# Films with (110) faces: calculated ionisation energy and surface energy

The table below lists the calculated ionisation energy and surface energy of 7 films with (110) faces. All values were obtained with r2SCAN in VASP.

| crystal | crystal structure | film | ionisation energy (eV) | surface energy (J/m²) |
|---|---|---|---|---|
| BaO2(110) | I4/mmm | 10.7 Å | 3.34 | 0.49 |
| Sr2SeS(110) | P4/mmm | 12.4 Å | 4.77 | 0.42 |
| SnPbTe2(110) | P4/mmm | 9.5 Å | 4.21 | 0.25 |
| CsH(110) | CsCl type | 15.8 Å | 3.03 | 0.20 |
| NaNO2(110) | Imm2 | 12.1 Å | 6.01 | 0.17 |
| Rb2ICl(110) | P4/mmm | 11.7 Å | 5.45 | 0.15 |
| RbKIBr(110) | P4/mmm | 13.8 Å | 6.03 | 0.11 |

There is a broad tendency for the surface energy to be lower in crystals whose ionisation energy is higher. An exception is Sr2SeS(110): its ionisation energy is higher than that of CsH(110) (4.77 eV against 3.03 eV), yet its surface energy is higher (0.42 J/m² against 0.20 J/m²). The values of the ionisation energy span from 3.03 eV, found for CsH(110), to 6.03 eV, found for RbKIBr(110).